Here we summarize PBE calculations in Quantum ESPRESSO of the formation energy, density of states near the Fermi level and volume per atom for 11 crystals that contain hafnium.

| crystal | formation energy (eV/atom) | DOS within 0.2 eV of the Fermi level (states/eV per atom) | volume per atom (Å³) |
|---|---|---|---|
| Hf3NbN4 (P4/mmm) | -1.551 | 0.3 | 11.51 |
| Hf2TiN3 (P-3m1) | -1.713 | 0.4 | 11.06 |
| Hf2TiN3 (Immm) | -1.717 | 0.4 | 11.11 |
| Zr2HfCN2 (P3m1) | -1.523 | 0.3 | 12.31 |
| HfSi2C3 (P3m1) | 0.162 | 0.3 | 12.89 |
| HfTaWC3 (I4mm) | -0.484 | 0.3 | 11.32 |
| HfTiN2 (P4/nmm) | -1.712 | 0.4 | 10.81 |
| Zr2HfTaN4 (P4mm) | -1.522 | 0.3 | 11.65 |
| Hf4CN (Cmmm) | -0.952 | 0.5 | 15.99 |
| HfTiSi4 (F222) | -0.504 | 0.4 | 15.28 |
| ZrHf2Nb2N5 (R3m) | -1.440 | 0.4 | 11.41 |

There is a tendency for the volume per atom and the formation energy to rise together, so a larger volume per atom usually comes with a higher formation energy. One exception is Zr2HfCN2, with a volume per atom of 12.31 Å³ and a formation energy of -1.523 eV/atom, compared with HfTaWC3, with a volume per atom of 11.32 Å³ and a formation energy of -0.484 eV/atom. Its volume per atom is larger, but its formation energy is lower. Calculations of this kind do not show whether all of these crystals can be made. Some of them exist only on paper.